The table lists the gap between filled and empty levels and maximum atomic spin moment of 8 point defects in crystals that contain arsenic, as calculated with HSE03 in VASP. The calculations were done on structures that had previously been relaxed with PBEsol.

| crystal | crystal structure | defect | gap between filled and empty levels (eV) | max. spin moment of an atom (μB) |
|---|---|---|---|---|
| AlAs | wurtzite | As interstitial, cell of 37 atoms | 0.000 | 0.133 |
| Al3In2As5 | Imm2 | As vacancy (next to 4 Al), cell of 29 atoms | 0.056 | 0.106 |
| Al3AsP2 | P3m1 | P interstitial, −1.2% biaxial strain in the (0001) plane, cell of 25 atoms | 0.492 | 0.278 |
| AlAuAsBr | Cc | Si-doped, cell of 32 atoms | 0.861 | 0.192 |
| GeAsSe | – | Al-doped, sheet, cell of 24 atoms | 0.107 | 0.077 |
| Ga2InAs3 | R3 | Ti-doped, cell of 24 atoms | 0.284 | 0.882 |
| AlGaIn4As2P4 | C222 | Sn-doped, cell of 24 atoms | 0.000 | 0.328 |
| GaIn4As2P3 | R3m | P-on-In antisite (site 1 of 4), cell of 30 atoms | 0.052 | 0.003 |

The mean gap between filled and empty levels is 0.098 eV for the 4 crystals that contain indium and 0.365 eV for all others. When the gap between filled and empty levels and the maximum atomic spin moment are compared across the table, no consistent relation is found.